**Formation energy, mean nearest-neighbour distance and density across crystals that contain palladium**

I ran 8 crystals that contain palladium through SIESTA at the vdW-DF-cx level. The table gives their formation energy, mean nearest-neighbour distance and density.

```
crystal	structure	formation energy (eV/atom)	mean nearest-neighbour distance (Å)	density (g/cm³)
ScPdP	half-Heusler	-1.069	2.58	5.726
BaCaPdO3	C2/c	-2.260	2.17	5.976
PdBr2	R-3m	-0.484	2.64	6.336
ScPdAs	half-Heusler	-1.047	2.64	6.641
ScPdSb	half-Heusler	-1.022	2.74	7.152
Y2Pd2Pb	P4/mbm	-0.880	2.86	9.037
FeCoPdRh	Pmmm	0.035	2.61	10.502
FePd3	Cu3Au type	-0.089	2.71	11.058
```

Density and formation energy tend to go together. Where the density is higher, the formation energy is usually higher too. ScPdSb and PdBr2 go against this. ScPdSb has the higher density of the two (7.152 g/cm³ against 6.336 g/cm³), but its formation energy is lower: -1.022 eV/atom against -0.484 eV/atom.